### Aluminium-doped crystals that contain copper: distance to the site's neighbours and substitution energy

The values in the table are not measured but calculated: distance to the site's neighbours and substitution energy for 10 aluminium-doped crystals that contain copper, obtained with r2SCAN in VASP.

```
crystal     crystal structure                      defect  mean distance to neighbours (Å)  substitution energy (eV)
MgCuSn           half-Heusler  Al-doped, cell of 24 atoms                            2.588                      0.33
NiCu2                fluorite  Al-doped, cell of 24 atoms                            2.413                     -0.78
Cu2ZnSnS4               I-42m  Al-doped, cell of 32 atoms                            2.276                     -1.89
InCuO2                   R-3m  Al-doped, cell of 28 atoms                            1.947                     -3.36
Cu                        fcc  Al-doped, cell of 27 atoms                            2.548                     -0.61
Cu2ZnSnSe4              I-42m  Al-doped, cell of 32 atoms                            2.425                     -0.11
MgCu4Sn                 F-43m  Al-doped, cell of 24 atoms                            2.910                      0.63
GaCuSe2                 I-42d  Al-doped, cell of 32 atoms                            2.407                     -0.72
ZrCuSi2                P4/nmm  Al-doped, cell of 32 atoms                            2.766                      0.44
Cu2HgSnS4               I-42m  Al-doped, cell of 32 atoms                            2.271                     -1.81
```

The highest substitution energy in the table is that of Al-doped MgCu4Sn, at 0.63 eV. At the other end stands Al-doped InCuO2, with -3.36 eV. If we order the crystals by distance to the site's neighbours, the substitution energy mostly increases along the list as well. A case that runs against it is Al-doped NiCu2, whose distance to the site's neighbours of 2.413 Å exceeds the 2.407 Å of Al-doped GaCuSe2, while its substitution energy of -0.78 eV is lower than the value for Al-doped GaCuSe2, -0.72 eV.